We calculated volumes per atom for 8 crystals that contain germanium with PBEsol, using CP2K 2026.2, and put the results in the table below. Just to be clear, the mean atomic mass comes from the formula, not from the calculations.

| crystal | volume per atom (Å³) | mean atomic mass (u) |
|---|---|---|
| TiSi2GeO8 (Imm2) | 9.0 | 25.39 |
| Zn2GeSnO6 (R3) | 10.9 | 41.81 |
| CaGaGeH (P3m1) | 17.5 | 45.86 |
| NiPdSiGe (Pmm2) | 13.7 | 66.46 |
| CaAgGe (P-62m) | 21.2 | 73.53 |
| PdRuSiGe (P2_1) | 14.0 | 77.05 |
| Sc2GeTe2Se2 (R-3m) | 28.2 | 82.24 |
| Ta3NbGe4 (Pmmm) | 17.9 | 115.78 |

Roughly speaking, crystals with a higher mean atomic mass tend to have a larger volume per atom too. One exception is NiPdSiGe against CaGaGeH: NiPdSiGe has the higher mean atomic mass (66.46 u versus 45.86 u), but its volume per atom is smaller, 13.7 Å³ versus 17.5 Å³. The largest volume per atom in the table belongs to Sc2GeTe2Se2, at 28.2 Å³, and the smallest to TiSi2GeO8, at 9.0 Å³.